Crystals that contain nickel: density and mean nearest-neighbour distance

Calculations with r2SCAN in VASP 6.6.1 supply the density and mean nearest-neighbour distance of 13 crystals that contain nickel, and these values make up the table below. It should be kept in mind that the mean atomic mass follows from the formula alone and is not a computed result. Calculations of this kind leave open whether every one of these crystals can be made, and some of them exist only on paper.

```
crystal            mean atomic mass (u)  density (g/cm³)  mean nearest-neighbour distance (Å)
TaNiSi2 (Pmn2_1)                  73.95            9.383                               2.4147
CoNiGe2 (Pmn2_1)                  65.72            8.361                               2.3172
Y2NiIr (Heusler)                 107.18            9.076                               2.9423
Ni2SeS (P-6m2)                    57.10            6.678                               2.4116
NiGe (P6/mmm)                     65.66            7.844                               2.4332
NiAuSn2 (P3m1)                   123.27           10.405                               2.6178
Fe3CoNi6Pt2 (Pm)                  80.73           11.350                               2.5075
CdNi3C (Pm-3m)                    60.10            8.876                               2.0741
NiCu2SnS4 (I-4)                   54.09            4.718                               2.2782
NiN (zinc blende)                 36.35            6.143                               1.8549
CaNiO2 (P4/mmm)                   32.69            4.777                               2.0305
BaNiF4 (Cmc2_1)                   45.34            5.205                               2.0882
Ni2CuAg3Sn2 (Pm)                  92.75            9.664                               2.6689
```

In most cases, the crystals whose mean atomic mass is higher are also those whose density is higher. The tendency does not hold in every case. Compare Y2NiIr and Fe3CoNi6Pt2: the former has the higher mean atomic mass (107.18 u against 80.73 u), but its density is lower (9.076 g/cm³ against 11.350 g/cm³). Density is the mean atomic mass divided by the volume per atom. For Y2NiIr the mean atomic mass is larger than for Fe3CoNi6Pt2, but the volume per atom is also larger, 19.609 Å³ against 11.812 Å³, and by enough to make Y2NiIr the less dense crystal. The highest density in the table belongs to Fe3CoNi6Pt2 (11.350 g/cm³), the lowest to NiCu2SnS4 (4.718 g/cm³).